Results for crystals of four elements: Poisson's ratio, Young's modulus and mean nearest-neighbour distance

Scope: 14 crystals of four elements. Quantities: Poisson's ratio, Young's modulus and mean nearest-neighbour distance. Method: LDA, run in CP2K.

```
crystal,structure,Poisson's ratio,Young's modulus (GPa),mean nearest-neighbour distance (Å)
ZrTiSe2S2,P-3m1,0.21,74.75,2.52
GeBi2Sb2Te7,P-3m1,0.23,71.62,3.02
SnBiSbTe4,P2_1/m,0.23,66.02,3.03
Sb2TeSeS,P2/m,0.24,72.01,2.80
Bi2Sb2Te5S,Cm,0.25,59.56,2.97
GeSb2Te2Se2,R-3m,0.26,82.91,2.88
GaIn2SbP2,P3m1,0.28,86.50,2.48
AlInSbAs,P3m1,0.28,74.33,2.54
Al2In2SbP3,Pm,0.29,86.81,2.45
AlGaIn2N4,P-42m,0.30,206.29,1.97
GaCuTeS,Cc,0.30,88.22,2.34
Cu2HgSiTe4,Ama2,0.33,61.85,2.57
InCuSeS,Cc,0.34,71.07,2.34
ScAlBi2O6,P-6m2,0.36,140.77,2.03
```

- Of all entries, AlGaIn2N4 has the highest Young's modulus (206.29 GPa). The lowest belongs to Bi2Sb2Te5S (59.56 GPa).
- The Young's modulus and the mean nearest-neighbour distance tend to move in opposite directions. Where the Young's modulus is higher, the mean nearest-neighbour distance is mostly smaller.
- Compare GeSb2Te2Se2 and InCuSeS. The Young's modulus is 82.91 GPa for GeSb2Te2Se2 and 71.07 GPa for InCuSeS, and the mean nearest-neighbour distance is 2.88 Å for GeSb2Te2Se2 and 2.34 Å for InCuSeS. The crystal with the higher Young's modulus thus has the larger mean nearest-neighbour distance, against the tendency.